I ran SevenNet-0 calculations in SevenNet for 12 crystals of three elements, and the table collects the resulting Poisson's ratio, elastic constant C44 and Young's modulus. The average atomic mass is just a consequence of the composition, so it is not an output of the calculations.

| crystal | structure | Poisson's ratio | C44 (GPa) | mean atomic mass (u) | Young's modulus (GPa) |
|---|---|---|---|---|---|
| Sr3MgO4 | P4/mmm | 0.2406 | 52 | 43.9 | 132 |
| Sc3AlN4 | P4/mmm | 0.2614 | 125 | 27.2 | 311 |
| Sr4Hf3O10 | I4/mmm | 0.2654 | 66 | 61.5 | 204 |
| LiGaS2 | I-42d | 0.2779 | 30 | 35.2 | 52 |
| NaAgO | P4/mmm | 0.2787 | 17 | 49.0 | 68 |
| TaCdSe2 | P-6m2 | 0.3221 | 15 | 112.8 | 58 |
| CrMoC2 | P-3m1 | 0.3425 | 111 | 43.0 | 243 |
| AlPtMo6 | Pm-3 | 0.3494 | 56 | 99.7 | 231 |
| LiSc2Co | Heusler | 0.3910 | 10 | 38.9 | 46 |
| LiNi6P4 | P-6m2 | 0.4041 | 32 | 43.9 | 100 |
| InAuBi | P4/nmm | 0.4308 | 4 | 173.6 | 20 |
| LaGaIn | P-6m2 | 0.4491 | 10 | 107.8 | 15 |

At the top end of the elastic constant C44 column sits Sc3AlN4 with 125 GPa. At the bottom end sits InAuBi with 4 GPa. In most cases, a crystal whose Young's modulus is higher also has an elastic constant C44 that is higher. NaAgO goes against this. Its Young's modulus is higher than that of LiGaS2 (68 GPa against 52 GPa), yet its elastic constant C44 is lower (17 GPa against 30 GPa).